## Calculated maximum atomic spin moment, density of states near the Fermi level and Fermi velocity across crystals of three elements

Here are 8 crystals of three elements with their maximum atomic spin moment, density of states near the Fermi level and Fermi velocity. None of these numbers were measured. They come from AM05 calculations run in Quantum ESPRESSO. A separate method, PBE, was used earlier to relax the crystal structures.

```
crystal  structure  max. spin moment of an atom (μB)  DOS within 0.2 eV of the Fermi level (states/eV per atom)  mean Fermi velocity (×10⁵ m/s)
CdCo2Hg    Heusler                             0.981                                                        2.2                           1.240
CdFe2Hg    Heusler                             2.794                                                        2.1                           1.159
TiTaCo        P3m1                             0.443                                                        1.5                           1.905
TaCoMo        P3m1                             1.468                                                        1.2                           2.938
TaCoRe        P3m1                             1.626                                                        1.1                           2.962
Fe2CoPd     P4/mmm                             2.838                                                        0.8                           3.274
Mn2CdHg    Heusler                             3.793                                                        0.6                           4.097
CoNiSi2       Pmm2                             0.302                                                        0.4                           3.552
```

- CdCo2Hg has the highest density of states near the Fermi level in the table, at 2.2 states/eV per atom. CoNiSi2 has the lowest, at 0.4 states/eV per atom.
- The Fermi velocity and the density of states near the Fermi level tend to move in opposite directions. Where the Fermi velocity is higher, the density of states near the Fermi level is usually lower.
- Not every crystal fits. CdCo2Hg has a higher Fermi velocity than CdFe2Hg, 1.240 ×10⁵ m/s against 1.159 ×10⁵ m/s. Yet its density of states near the Fermi level is higher, 2.2 states/eV per atom against 2.1 states/eV per atom.
- The 3 crystals that contain cadmium have a mean density of states near the Fermi level of 1.6 states/eV per atom. The others average 1.0 states/eV per atom.